Each row of the table is one of 10 gallium vacancies in crystals that contain gallium. The outward shift of the neighbours, density of states near the Fermi level and defect formation energy are given for each. The calculations used PBE and were run in GPAW.

```
crystal   crystal structure                                                      defect  mean outward shift of neighbours (Å)  DOS within 0.4 eV of the Fermi level (states/eV per atom)  defect formation energy (eV)
Hf5Ga3             P6_3/mcm                                Ga vacancy, cell of 31 atoms                                 -0.02                                                       0.83                          3.20
Nb3Ga                 Pm-3n                                Ga vacancy, cell of 31 atoms                                  0.00                                                       1.30                          3.04
GaRu              CsCl type                                Ga vacancy, cell of 31 atoms                                  0.01                                                       0.95                          2.50
Ga2FeSe4              P-42m                                Ga vacancy, cell of 27 atoms                                 -0.11                                                       0.41                          2.40
HfTiGa4               I-4m2  Ga vacancy (next to 6 Ga, 4 Hf and 2 Ti), cell of 23 atoms                                 -0.05                                                       0.44                          1.74
CaGa2              P6_3/mmc                                Ga vacancy, cell of 23 atoms                                 -0.05                                                       0.31                          1.57
MnGa4                 Im-3m                                Ga vacancy, cell of 29 atoms                                  0.09                                                       0.30                          1.03
TaNbGa6                C2/m  Ga vacancy (next to 8 Ga, 2 Nb and 2 Ta), cell of 23 atoms                                 -0.06                                                       0.31                          0.94
Ga2Ag                P4/mmm                                Ga vacancy, cell of 23 atoms                                 -0.12                                                       0.36                          0.60
Ga3Ge2                 R-3m        Ga vacancy (next to 6 Ga and 6 Ge), cell of 34 atoms                                 -0.10                                                       0.43                          0.09
```

Now compare density of states near the Fermi level and defect formation energy. Crystals with a higher density of states near the Fermi level mostly have a higher defect formation energy as well. This is a tendency, not a strict rule. Here is a case that breaks the rule. The Ga vacancy in Ga3Ge2 has a density of states near the Fermi level of 0.43 states/eV per atom, the Ga vacancy in CaGa2 one of 0.31 states/eV per atom. So the density of states near the Fermi level is higher for the Ga vacancy in Ga3Ge2. Its defect formation energy is 0.09 eV, though, and that is lower than 1.57 eV for the Ga vacancy in CaGa2. Start with the extremes. The Ga vacancy in Hf5Ga3 has the highest defect formation energy in the table, at 3.20 eV. The Ga vacancy in Ga3Ge2 has the lowest, at 0.09 eV.

These are neutral defects. Their energies are given for atoms exchanged with the pure elements.